# Elemental crystals compared by elastic constant C11 and elastic constant C44

Here we look at 10 elemental crystals. For each one, the elastic constant C11 and elastic constant C44 were computed with GFN1-xTB, using tblite, and the results are collected in the table.

| crystal | structure | C11 (GPa) | C44 (GPa) |
|---|---|---|---|
| Ge | I4_1/amd | 116.5 | 37.95 |
| Rh | hcp | 297.1 | 15.53 |
| Ag | bcc | 98.1 | 45.96 |
| C | I4/mmm | 1034.6 | 432.91 |
| Ge | P4_32_12 | 134.0 | 38.81 |
| Ru | fcc | 347.1 | 198.62 |
| C | R-3m | 1169.0 | 1.07 |
| C | diamond | 1067.9 | 593.26 |
| Pd | P6_3/mmc | 140.6 | 10.25 |
| Ti | hcp | 242.3 | 46.84 |

Scanning the elastic constant C44 column, you will find the largest value for C (diamond), at 593.26 GPa, and the smallest for C (R-3m), at 1.07 GPa. It is worth checking whether elastic constant C44 and elastic constant C11 are related. In this table they show no clear connection.